## A table of density of states near the Fermi level, mean nearest-neighbour distance, work function and surface energy for films with (100) faces that contain selenium

For 8 films with (100) faces that contain selenium, the density of states near the Fermi level, mean nearest-neighbour distance, work function and surface energy were calculated with r2SCAN, using the unnamed code. The results are gathered in the table below.

```
crystal            crystal structure    film  DOS within 0.2 eV of the Fermi level (states/eV per atom)  mean nearest-neighbour distance (Å)  work function (eV)  surface energy (J/m²)
KNi2Se2(100)                  I4/mmm   5.8 Å                                                       1.06                                 2.48               3.818                    0.5
InAgSe2(100)                  P4/nmm   5.9 Å                                                       0.59                                 2.70               4.877                    0.6
TlCu2Se2(100)                 I4/mmm   7.6 Å                                                       0.50                                 2.55               5.172                    0.4
ThBiSe(100)                   P4/nmm  10.8 Å                                                       0.47                                 3.04               3.850                    0.5
NbPSe(100)                      Immm   8.6 Å                                                       0.46                                 2.46               4.975                    1.2
Cu3SbSe4(100)                  I-42m   5.6 Å                                                       0.46                                 2.40               5.343                    0.6
PdSe2(100)                      Pa-3   9.5 Å                                                       0.35                                 2.45               4.984                    0.3
Sr2Fe2Se2OF2(100)             I4/mmm   6.0 Å                                                       0.10                                 2.32               4.014                    0.9
```

The density of states near the Fermi level ranges from 0.10 states/eV per atom for Sr2Fe2Se2OF2(100) to 1.06 states/eV per atom for KNi2Se2(100). Crystals with a higher density of states near the Fermi level tend to have a larger mean nearest-neighbour distance as well. We should not read too much into this tendency. For KNi2Se2(100) the density of states near the Fermi level is 1.06 states/eV per atom and for ThBiSe(100) it is 0.47 states/eV per atom, so KNi2Se2(100) has the higher density of states near the Fermi level. Its mean nearest-neighbour distance, however, is smaller, at 2.48 Å against 3.04 Å.